**Work function, surface energy and net spin moment per atom of films with (111) faces**

The table lists work function, surface energy and net spin moment per atom for 18 films with (111) faces. All values were calculated with PBEsol in GPAW.

| crystal | crystal structure | film | work function (eV) | surface energy (J/m²) | net moment per atom (μB) |
|---|---|---|---|---|---|
| Fe(111) | bcc | 8.9 Å | 4.1 | 3.227 | 2.298 |
| Fe3Ni(111) | Cu3Au type | 4.1 Å | 5.0 | 2.520 | 2.223 |
| Fe3Pd(111) | Cu3Au type | 8.5 Å | 4.9 | 2.190 | 2.132 |
| Fe3Pt(111) | Cu3Au type | 10.6 Å | 5.1 | 2.253 | 2.117 |
| FeCo3(111) | Cu3Au type | 4.0 Å | 5.0 | 2.558 | 1.896 |
| Fe3Ge(111) | Cu3Au type | 4.2 Å | 4.8 | 1.884 | 1.702 |
| Co(111) | fcc | 22.0 Å | 5.2 | 2.530 | 1.642 |
| Co3Pt(111) | Cu3Au type | 8.3 Å | 5.3 | 2.216 | 1.440 |
| MnNi3(111) | Cu3Au type | 4.0 Å | 4.9 | 2.389 | 1.374 |
| FeNi3(111) | Cu3Au type | 8.1 Å | 5.2 | 2.365 | 1.175 |
| CrAu3(111) | Cu3Au type | 9.3 Å | 5.0 | 1.097 | 1.094 |
| FePd3(111) | Cu3Au type | 6.6 Å | 5.1 | 1.779 | 1.042 |
| Ni(111) | fcc | 12.0 Å | 5.2 | 2.307 | 0.659 |
| Ni3Pt(111) | Cu3Au type | 6.2 Å | 5.3 | 2.134 | 0.635 |
| TiAg3(111) | Cu3Au type | 7.1 Å | 4.3 | 1.115 | 0.471 |
| La2MnGa6(111) | Fm-3m | 5.1 Å | 3.4 | 1.270 | 0.205 |
| AlNi3(111) | Cu3Au type | 6.1 Å | 4.9 | 2.185 | 0.177 |
| Cs2IrCl6(111) | Fm-3m | 17.5 Å | 5.6 | 0.079 | 0.111 |

Sorting by net spin moment per atom gives a rough picture of the surface energy. Crystals with a larger net spin moment per atom mostly also have a higher surface energy. Fe3Ge(111) and Ni(111) are an example of an exception. Although the net spin moment per atom of Fe3Ge(111) is larger, at 1.702 μB against 0.659 μB, its surface energy is lower, at 1.884 J/m² against 2.307 J/m². The 8 crystals that contain iron have a mean net spin moment per atom of 1.823 μB. The other crystals have a mean net spin moment per atom of 0.781 μB. The largest net spin moment per atom in the table is that of Fe(111), 2.298 μB. The smallest is that of Cs2IrCl6(111), 0.111 μB.